In this section I turn to 12 crystals with the wurtzite structure. Their lattice parameter a and minimum direct gap, as listed below, come from calculations with rev-vdW-DF2 that I carried out in VASP 6.6.1.

```json
[
  {"crystal": "BN", "a (Å)": 2.550, "minimum direct gap (eV)": 8.280},
  {"crystal": "GaN", "a (Å)": 3.200, "minimum direct gap (eV)": 1.801},
  {"crystal": "BeS", "a (Å)": 3.429, "minimum direct gap (eV)": 5.149},
  {"crystal": "SnC", "a (Å)": 3.576, "minimum direct gap (eV)": 0.811},
  {"crystal": "BeSe", "a (Å)": 3.639, "minimum direct gap (eV)": 4.019},
  {"crystal": "SnO", "a (Å)": 4.119, "minimum direct gap (eV)": 1.448},
  {"crystal": "PbO", "a (Å)": 4.203, "minimum direct gap (eV)": 2.042},
  {"crystal": "AlSb", "a (Å)": 4.372, "minimum direct gap (eV)": 0.973},
  {"crystal": "GeS", "a (Å)": 4.578, "minimum direct gap (eV)": 1.376},
  {"crystal": "GeSe", "a (Å)": 4.754, "minimum direct gap (eV)": 1.191},
  {"crystal": "GeTe", "a (Å)": 5.057, "minimum direct gap (eV)": 0.974},
  {"crystal": "SnSe", "a (Å)": 5.067, "minimum direct gap (eV)": 0.677}
]
```

Of the crystals in the table, SnSe has the largest lattice parameter a, 5.067 Å, and BN the smallest, 2.550 Å. I find that lattice parameter a and minimum direct gap tend to move in opposite directions: where the lattice parameter a is larger, the minimum direct gap is usually smaller. I note an exception in GeS and SnC. Although GeS has a larger lattice parameter a (4.578 Å) than SnC (3.576 Å), its minimum direct gap of 1.376 eV is larger than the 0.811 eV found for SnC. Likewise, BeSe has a larger lattice parameter a than GaN, at 3.639 Å against 3.200 Å, while its minimum direct gap of 4.019 eV is nonetheless larger than the value of 1.801 eV for GaN. Similar lattice parameters a do not imply similar minimum direct gaps, as SnC and BeSe show: 3.576 Å and 3.639 Å in lattice parameter a, but 0.811 eV and 4.019 eV in minimum direct gap.